# Outward shift of the neighbours, maximum shift of a host atom and defect formation energy across phosphorus vacancies in crystals that contain phosphorus

Here are calculated outward shift of the neighbours, maximum shift of a host atom and defect formation energy for 9 phosphorus vacancies in crystals that contain phosphorus. The calculations were done with PET-OMat-S in UPET 0.3.1.

| crystal | crystal structure | defect | mean outward shift of neighbours (Å) | max. shift of a host atom (Å) | defect formation energy (eV) |
|---|---|---|---|---|---|
| B3SbP2 | P3m1 | P vacancy (site 1 of 2), cell of 23 atoms | 0.720 | 0.843 | 4.16 |
| Al4As3P | Pmm2 | P vacancy, cell of 31 atoms | -0.108 | 0.215 | 3.91 |
| TaWMoP3 | Amm2 | P vacancy (next to 2 Mo and 4 Ta), cell of 29 atoms | -0.005 | 0.073 | 3.51 |
| AlIn5SbAs3P2 | P1 | P vacancy (next to 1 Al and 3 In), cell of 35 atoms | -0.107 | 0.372 | 2.48 |
| Ga4In2AsP5 | Pm | P vacancy (site 5 of 5), cell of 23 atoms | -0.047 | 0.411 | 2.28 |
| In2AsP | R3m | P vacancy, cell of 27 atoms | -0.126 | 0.565 | 2.15 |
| In3AsP2 | Pmm2 | P vacancy (site 1 of 3), cell of 23 atoms | -0.154 | 0.166 | 2.06 |
| In5Sb2AsP2 | R3m | P vacancy (site 2 of 2), cell of 29 atoms | -0.044 | 0.512 | 2.03 |
| Hf2Nb2PC2N | I4/mmm | P vacancy, cell of 31 atoms | -0.090 | 0.096 | -0.25 |

The largest maximum shift of a host atom in the table belongs to the P vacancy in B3SbP2 (0.843 Å), the smallest to the P vacancy in TaWMoP3 (0.073 Å). Defect formation energy does not follow maximum shift of a host atom in any obvious way in these data. Mean maximum shift of a host atom: 0.576 Å for the 3 crystals that contain antimony, 0.254 Å for all others.

Defect energies are for neutral defects, with atoms exchanged with the pure elements.